Calculations with PBEsol in the unnamed code give the change in volume per atom and density of states near the Fermi level listed below for 17 point defects in crystals that contain niobium.

```
crystal     crystal structure                                                             defect  change in volume (%)  DOS within 0.4 eV of the Fermi level (states/eV per atom)
NbCrW2N4                 P3m1                                                            12.5% S                 4.870                                                      0.522
Zr3Hf2NbN6               P3m1                                                           11.1% Ta                −0.692                                                      0.282
Nb4N5                    I4/m                                                              20% P                11.097                                                      0.447
Zr3HfNb2N6              P-6m2                                                           8.33% Sn                 0.880                                                      0.334
Ti2NbN3                I4/mmm                                          W-doped, cell of 30 atoms                −0.529                                                      0.430
NbAlRu2               Heusler                                         Fe-doped, cell of 32 atoms                −0.687                                                      0.134
NbSi2                  P6_422                                          W-doped, cell of 27 atoms                −0.905                                                      0.326
Ti3Nb2CN4                  Cm                                         Bi-doped, cell of 30 atoms                 3.715                                                      0.383
Ba2Nb5O9               P4/mmm                                          F-doped, cell of 32 atoms                 0.576                                                      0.252
TaNbN                    P3m1                                         Bi-doped, cell of 27 atoms                 2.137                                                      0.484
NbB2                   P6/mmm                                         Mo-doped, cell of 24 atoms                −0.709                                                      0.322
NbMo3As4                   Pm  Ge-doped, −1% biaxial strain in the (001) plane, cell of 32 atoms                 0.144                                                      0.569
NbN                   WC type                                         Pd-doped, cell of 36 atoms                 0.196                                                      0.200
TiNbGe4                  F222                                                           16.7% Ta                 0.273                                                      0.361
NbO                     Pm-3m                                                            8.33% W                −0.585                                                      0.436
TaNbCo3Cu3              P-6m2                                                           16.7% Mn                −0.716                                                      0.692
HfNb2                   P-3m1                                                           8.33% Mn                −1.506                                                      1.374
```

Of all crystals listed, HfNb2 with 8.33% Mn has the highest density of states near the Fermi level (1.374 states/eV per atom), while Fe-doped NbAlRu2 has the lowest (0.134 states/eV per atom). In this set of crystals, the change in volume per atom does not follow the density of states near the Fermi level in any recognizable way.